**Table: degree of spin polarisation near the Fermi level, net spin moment per atom and density of states near the Fermi level for crystals of space group P4/mmm**

In this table you will find 10 crystals of space group P4/mmm. I computed their degree of spin polarisation near the Fermi level, net spin moment per atom and density of states near the Fermi level with LDA, running Quantum ESPRESSO 7.5. The geometries used here come from an earlier relaxation with PBE, which is a different method. I have included the mean atomic mass, but it was not calculated in the same sense as the other columns. It comes from the formula alone.

```
crystal,degree of spin polarisation (%),mean atomic mass (u),net moment per atom (μB),DOS within 0.2 eV of the Fermi level (states/eV per atom)
Fe3Ni2,7.0,57,1.0,1.453
MnFeNi2,31.8,57,1.8,0.945
CrMoC2,32.3,43,0.4,0.749
Sr2MnPtO6,24.8,52,0.3,0.610
Sr2FePtO6,16.2,52,0.4,0.521
Sr2FeOsO6,20.8,52,0.5,0.484
VCdSO2,26.6,45,0.1,0.471
Sr2NbRuO6,6.4,47,0.1,0.415
Ba2HfVO6,76.4,60,0.1,0.304
NbFePb2O6,44.2,66,0.4,0.284
```

On the whole, crystals with a higher density of states near the Fermi level also have a larger net spin moment per atom, though the rule is not strict. I would point to VCdSO2 and NbFePb2O6 as a case that goes against this. Although VCdSO2 has the higher density of states near the Fermi level (0.471 states/eV per atom, compared with 0.284 states/eV per atom), its net spin moment per atom (0.1 μB) is smaller than that of NbFePb2O6 (0.4 μB).